# Point defects in crystals that contain titanium: gap between filled and empty levels and change in volume per atom

For 17 point defects in crystals that contain titanium, the gap between filled and empty levels and change in volume per atom were calculated with HSE06 using the unnamed plane-wave code, and the results are given below.

| crystal | crystal structure | defect | gap between filled and empty levels (eV) | change in volume (%) |
|---|---|---|---|---|
| SrTiO3 | I4/mcm | Li-doped, cell of 40 atoms | 0.000 | 1.1 |
| TiFe4Si3 | P4/mmm | P-doped, cell of 32 atoms | 0.000 | −0.2 |
| PbTiO3 | P4mm | As-doped, cell of 30 atoms | 0.000 | 7.2 |
| MgTiNi2Sb2 | I-42d | 25% Te | 0.000 | 0.5 |
| TiS2 | I4_1/amd | In-doped, cell of 24 atoms | 0.000 | 2.5 |
| Ti4Bi2O11 | C2/m | P-doped, cell of 34 atoms | 1.205 | 6.0 |
| Sr3Ti2O7 | I4/mmm | P-doped, cell of 48 atoms | 1.498 | 3.7 |
| Ti3Pb2O8 | C2/m | Sb-doped, cell of 26 atoms | 1.502 | 1.6 |
| TiZnO3 | R3c | P-doped, cell of 40 atoms | 1.778 | 4.7 |
| MgTi2O5 | Cmcm | P-doped, cell of 48 atoms | 2.118 | 3.3 |
| BaTiS4 | C2/c | Zr-doped, cell of 48 atoms | 2.353 | 1.0 |
| Sr2TiO4 | I4/mmm | 2.78% Se | 3.021 | 2.5 |
| TiO2 | I4_1/amd | 5.56% Pd | 3.313 | 0.2 |
| TiBi2O5 | Cmc2_1 | S-doped, cell of 32 atoms | 3.596 | 3.6 |
| CaTiGeO5 | C2/c | Pb-doped, cell of 32 atoms | 3.608 | 3.6 |
| TiAl2O5 | Cmcm | S-doped, cell of 48 atoms | 3.859 | 4.6 |
| BaTiO3 | R3m | 7.14% Si | 4.078 | 1.0 |

The gap between filled and empty levels does not follow the change in volume per atom in any clear way for these crystals. On average, the gap between filled and empty levels is 2.275 eV for the 13 crystals that contain oxygen and 0.588 eV for the rest.